### Worked example: maximum shift of a host atom and outward shift of the neighbours of point defects in crystals that contain palladium

We start from 6 point defects in crystals that contain palladium. For each of them the table gives the maximum shift of a host atom and outward shift of the neighbours, calculated at the rVV10 level with the unnamed code.

```
crystal    crystal structure                                                       defect  max. shift of a host atom (Å)  mean outward shift of neighbours (Å)
MnFePd6                Fm-3m                          Pd-on-Mn antisite, cell of 32 atoms                          0.022                                 0.022
PdSe2                   Pbca                                 Se vacancy, cell of 23 atoms                          0.216                                -0.020
PdPtSe4                 P2/m  Pd-on-Se antisite (next to 2 Pd and 1 Pt), cell of 24 atoms                          0.468                                -0.039
PdSeS                 P2_1/c                          Pd-on-Se antisite, cell of 24 atoms                          0.485                                -0.126
PdPt5Se12               C2/m                   Pt vacancy (site 2 of 3), cell of 35 atoms                          0.577                                -0.136
PdF5                    C2/c                                 Pd vacancy, cell of 35 atoms                          1.341                                -0.281
```

The outward shift of the neighbours is largest for the Pd-on-Mn antisite in MnFePd6, at 0.022 Å, and smallest for the Pd vacancy in PdF5, at -0.281 Å. The order by maximum shift of a host atom is the order by outward shift of the neighbours turned around.